The elastic constant C11, elastic constant C13 and maximum zone-centre phonon frequency without LO shift were calculated for 12 crystals of four elements. The method is PET-OMat-S. The program is UPET. The mean atomic mass is not a calculated result. It follows from the formula.

| crystal | C11 (GPa) | C13 (GPa) | max. phonon at Γ, no LO shift (cm⁻¹) | mean atomic mass (u) |
|---|---|---|---|---|
| Al3BiSbAs (P3m1) | 89 | 24.15 | 341.7 | 81 |
| AlGaSbAs (P3m1) | 102 | 24.15 | 312.4 | 73 |
| LiNd2AgBi4 (P-4m2) | 88 | 37.53 | 311.7 | 155 |
| ScAl2GaN4 (R3m) | 458 | 79.11 | 737.8 | 28 |
| SiSnPbC (P3m1) | 91 | 38.88 | 755.6 | 92 |
| AlFeCo3Pd3 (P-4m2) | 160 | 128.49 | 304.8 | 72 |
| Li2Co3Ni3C2 (P-4m2) | 356 | 77.10 | 733.5 | 39 |
| Ti4AlPbC2 (P-6m2) | 261 | 57.59 | 624.9 | 56 |
| KBa2PCl2 (P-6m2) | 40 | 6.05 | 308.4 | 69 |
| ZrVRuN3 (P-6) | 306 | 169.55 | 615.5 | 48 |
| InAu2SnSb (P3m1) | 67 | 52.44 | 129.0 | 150 |
| MnNiC2O6 (R-3) | 226 | 69.70 | 1391.1 | 23 |

Crystals with a higher elastic constant C11 mostly have a higher elastic constant C13. AlGaSbAs is an exception. Its elastic constant C11 is higher than that of InAu2SnSb (102 GPa against 67 GPa). But its elastic constant C13 is lower: 24.15 GPa against 52.44 GPa. Among the crystals, 3 contain antimony. On average, their elastic constant C11 is 86 GPa. The remaining crystals average 221 GPa.